# Computed Young's modulus, bulk modulus and mean nearest-neighbour distance for crystals of four elements

Calculated values of Young's modulus, bulk modulus and mean nearest-neighbour distance are given below for 17 crystals of four elements. All calculations were performed with PET-OMat-S in UPET.

| crystal | Young's modulus (GPa) | bulk modulus (GPa) | mean nearest-neighbour distance (Å) |
|---|---|---|---|
| Ti3Mn3InP (Amm2) | 142.10 | 132 | 2.52 |
| Y2ScInN4 (R3m) | 236.41 | 162 | 2.36 |
| IrRu2WO8 (P2/m) | 257.29 | 242 | 1.97 |
| Ni2Pd2SiGe3 (Pm) | 122.13 | 128 | 2.42 |
| In5AsP3N (Cm) | 81.36 | 62 | 2.44 |
| SrTiMnSe4 (Imma) | 48.99 | 46 | 2.61 |
| Sr4LiGaAs4 (Cm) | 57.19 | 36 | 2.78 |
| Zn3Cd2HgS6 (P1) | 61.15 | 59 | 2.41 |
| Y4Sc3AlN8 (P2/m) | 273.35 | 168 | 2.30 |
| Ge2BiSb3Te8 (Cm) | 24.54 | 31 | 2.92 |
| Nb4VC2N3 (Cm) | 340.22 | 265 | 2.14 |
| TaV2CrC4 (C2/m) | 403.86 | 251 | 2.06 |
| Be4CdSe4S (Imm2) | 102.15 | 69 | 2.26 |
| RbYCr2O6 (P4/mmm) | 156.94 | 150 | 2.07 |
| Hf6SiSnB (P-6) | 174.87 | 127 | 2.67 |
| KHf2FeO6 (Amm2) | 142.03 | 133 | 2.08 |
| Ti2FeSeS3 (Cm) | 142.03 | 61 | 2.36 |

In general, the bulk modulus is higher where the Young's modulus is higher. Not all crystals follow this pattern. For Hf6SiSnB, the Young's modulus is 174.87 GPa and thus higher than the 142.03 GPa of KHf2FeO6, while the bulk modulus of Hf6SiSnB (127 GPa) is lower than that of KHf2FeO6 (133 GPa). The highest bulk modulus in the table is found for Nb4VC2N3 (265 GPa), the lowest for Ge2BiSb3Te8 (31 GPa). Averaged over the 3 crystals that contain selenium, the bulk modulus is 59 GPa. The remaining crystals average 139 GPa.